### Results for films with (100) faces that contain platinum: mean nearest-neighbour distance, surface energy and density of states near the Fermi level

For 9 films with (100) faces that contain platinum we calculated mean nearest-neighbour distance, surface energy and density of states near the Fermi level with r2SCAN, using the unnamed plane-wave code, and collected the results in the table.

```
crystal          crystal structure    film  mean nearest-neighbour distance (Å)  surface energy (J/m²)  DOS within 0.2 eV of the Fermi level (states/eV per atom)
Ti2NiPtSi2(100)             Pmn2_1   5.6 Å                                 2.39                    2.5                                                        0.9
Pt2SiGe(100)                  Pmma   7.5 Å                                 2.45                    0.7                                                        0.2
BaPt4Si4(100)                 I4/m   8.4 Å                                 2.46                    1.3                                                        0.3
Al6CuPt2(100)               I4/mmm   8.3 Å                                 2.48                    1.5                                                        0.4
Al2NiPt(100)                I4/mmm  10.4 Å                                 2.49                    1.5                                                        0.4
ZrPtSi2(100)                Pmn2_1   8.1 Å                                 2.53                    1.2                                                        0.3
ZrPtGe2(100)                Pmn2_1   6.1 Å                                 2.63                    1.3                                                        0.4
AgAu2Pt3(100)                   C2   9.3 Å                                 2.76                    1.2                                                        0.7
Ta8Pt(100)                  I4/mmm   9.6 Å                                 2.77                    3.3                                                        1.0
```

The density of states near the Fermi level ranges from 0.2 states/eV per atom for Pt2SiGe(100) up to 1.0 states/eV per atom for Ta8Pt(100). In most pairs, the crystal with the higher density of states near the Fermi level also has the higher surface energy. The tendency does not hold for AgAu2Pt3(100) and BaPt4Si4(100). The density of states near the Fermi level of AgAu2Pt3(100) is higher, at 0.7 states/eV per atom against 0.3 states/eV per atom, but its surface energy is lower: 1.2 J/m² against 1.3 J/m².